**Point defects in crystals that contain tellurium: outward shift of the neighbours, defect formation energy, maximum gap near the Fermi level and maximum shift of a host atom**

Listed below are the outward shift of the neighbours, defect formation energy, maximum gap near the Fermi level and maximum shift of a host atom of 8 point defects in crystals that contain tellurium. All values were obtained from calculations with rVV10 in the unnamed plane-wave code.

| crystal | crystal structure | defect | mean outward shift of neighbours (Å) | defect formation energy (eV) | max. gap near the Fermi level (eV) | max. shift of a host atom (Å) |
|---|---|---|---|---|---|---|
| Ga4TeSe3 | P3m1 | Ga vacancy (site 4 of 4), cell of 31 atoms | -0.27 | 2.240 | 0.389 | 1.27 |
| Al4TeSeS2 | P3m1 | S vacancy (site 2 of 2), cell of 71 atoms | -0.15 | 4.064 | 0.362 | 0.15 |
| WMo3Te8 | Imm2 | Te vacancy (site 4 of 4), cell of 23 atoms | -0.12 | 2.721 | 0.226 | 0.15 |
| SnBiSbTe4 | R-3m | Sn vacancy, cell of 41 atoms | -0.09 | 1.380 | 0.368 | 0.17 |
| Ge2Sb2Te5 | P-3m1 | Te vacancy (next to 3 Ge and 3 Sb), cell of 35 atoms | -0.04 | 1.863 | 0.290 | 0.25 |
| GeBi2Sb2Te7 | P3m1 | Te-on-Bi antisite (site 2 of 2), cell of 36 atoms | -0.03 | 1.277 | 0.227 | 0.06 |
| Sc2Ge2Te5 | P-3m1 | Ge vacancy, cell of 35 atoms | -0.01 | 0.403 | 0.795 | 0.31 |
| ScGe2SbTe5 | P3m1 | Sb-on-Ge antisite (site 2 of 2), cell of 36 atoms | 0.07 | 0.799 | 0.269 | 0.12 |

In this set, the defect formation energy is highest for the S vacancy in Al4TeSeS2 and lowest for the Ge vacancy in Sc2Ge2Te5, with values of 4.064 eV and 0.403 eV. Crystals with a higher defect formation energy mostly have a smaller outward shift of the neighbours. This does not hold for the S vacancy in Al4TeSeS2 and the Ga vacancy in Ga4TeSe3. The defect formation energy of the S vacancy in Al4TeSeS2 is higher (4.064 eV against 2.240 eV), but its outward shift of the neighbours is larger (-0.15 Å against -0.27 Å). Averaged over the 4 crystals that contain germanium, the defect formation energy is 1.085 eV, and averaged over the others, 2.601 eV.

Defect energies are for neutral defects, with atoms exchanged with the pure elements.